Each row of the table corresponds to one of 9 crystals of space group P2/c that contain oxygen and gives its lattice parameter a and band gap. The values were calculated with PBE using GPAW. Calculated with PBE, band gaps are usually somewhat smaller than their measured counterparts.

```
crystal  a (Å)  band gap (eV)
Na3SbO4   5.87           2.22
ZrWO4     5.70           0.00
ZrTiO4    5.52           2.78
LaNbO4    5.31           3.44
YSbO4     5.15           2.57
YTaO4     5.14           4.03
YNbO4     5.12           3.44
LuTaO4    5.04           4.30
ZnWO4     4.73           2.83
```

Among the crystals listed, the largest lattice parameter a belongs to Na3SbO4 (5.87 Å) and the smallest lattice parameter a to ZnWO4 (4.73 Å). As a rule, though not without exceptions, the crystals whose lattice parameter a is larger are those whose band gap is smaller. Set against ZnWO4, YTaO4 breaks the pattern: with 5.14 Å its lattice parameter a is larger than the 4.73 Å of ZnWO4, but with 4.03 eV its band gap is larger than the 2.83 eV of ZnWO4.